# Table of band gaps for crystals of four elements

For 12 crystals of four elements, band gaps were computed with B3LYP, using VASP, and are collected below. The geometries used here come from an earlier relaxation with r2SCAN. Mean atomic mass comes from the chemical formula, not from the calculations.

<table>
<tr><th>crystal</th><th>structure</th><th>band gap (eV)</th><th>mean atomic mass (u)</th></tr>
<tr><td>Rb2KAlF6</td><td>Fm-3m</td><td>9.166</td><td>35.1</td></tr>
<tr><td>Rb2KScF6</td><td>Fm-3m</td><td>8.911</td><td>36.9</td></tr>
<tr><td>BaGaBO4</td><td>Pnma</td><td>5.818</td><td>40.3</td></tr>
<tr><td>ZrTi2Pb3O9</td><td>Pm</td><td>3.671</td><td>63.5</td></tr>
<tr><td>BaCaTi2O6</td><td>P4/mmm</td><td>3.579</td><td>36.9</td></tr>
<tr><td>HfTi2VO8</td><td>Cm</td><td>3.036</td><td>37.8</td></tr>
<tr><td>ScNbPb2O6</td><td>P4/mmm</td><td>2.879</td><td>64.8</td></tr>
<tr><td>MgSc4ZnSe8</td><td>F-43m</td><td>1.855</td><td>64.4</td></tr>
<tr><td>Zn6Te3Se2S</td><td>P3m1</td><td>1.655</td><td>80.4</td></tr>
<tr><td>Zn4Te2SeS</td><td>P3m1</td><td>1.583</td><td>78.5</td></tr>
<tr><td>Zn8TeSe3S4</td><td>P3m1</td><td>1.564</td><td>63.5</td></tr>
<tr><td>Cd2SiGeAs4</td><td>I-4</td><td>1.125</td><td>78.2</td></tr>
</table>

- Crystals with a higher mean atomic mass tend to have a smaller band gap, though not in every case.
- Not every pair follows the tendency. The mean atomic mass of ScNbPb2O6 is higher than that of Zn8TeSe3S4 (64.8 u versus 63.5 u), while its band gap of 2.879 eV is larger than the 1.564 eV of Zn8TeSe3S4.
- Mean band gap: 1.664 eV for the 4 crystals that contain selenium, 4.773 eV for all others.

Calculations of this type leave open whether all these crystals can be made, and a number of them exist only on paper.